## Values of band gap and energy above the bulk for sheets that contain indium

The following 11 sheets that contain indium are shown with band gap and energy above the bulk. The calculations used PBE+D3(BJ) and were run in GPAW.

| crystal | form | band gap (eV) | energy above the bulk (J/m²) |
|---|---|---|---|
| Ga4In2Se3S3 | single layer | 1.91 | 0.29 |
| GaIn5Se4S2 | 2 layers | 1.16 | 0.31 |
| In8Te2Se5S | 2 layers | 0.96 | 0.31 |
| Ga2In2TeSe3 | single layer | 1.17 | 0.30 |
| Al2GaInTeSe3 | single layer | 1.86 | 0.29 |
| In4TeSeS2 | single layer | 1.37 | 0.28 |
| Ga5InTe5Se | single layer | 1.32 | 0.32 |
| InSb | 2 layers | 0.00 | 0.84 |
| TaInSe2S2 | single layer | 0.29 | 0.38 |
| AlInTeSe2 | 2 layers | 0.00 | 0.33 |
| Al2GaInSe6 | single layer | 0.39 | 0.44 |

The table can be split by whether the crystals contain gallium. The 6 that do have a mean band gap of 1.30 eV. The others have a mean of 0.52 eV. Crystals with a larger band gap mostly have a lower energy above the bulk. Not every pair fits. For Al2GaInSe6 the band gap is 0.39 eV, for AlInTeSe2 it is 0.00 eV, so Al2GaInSe6 has the larger band gap. Its energy above the bulk, 0.44 J/m², is still higher than that of AlInTeSe2, 0.33 J/m².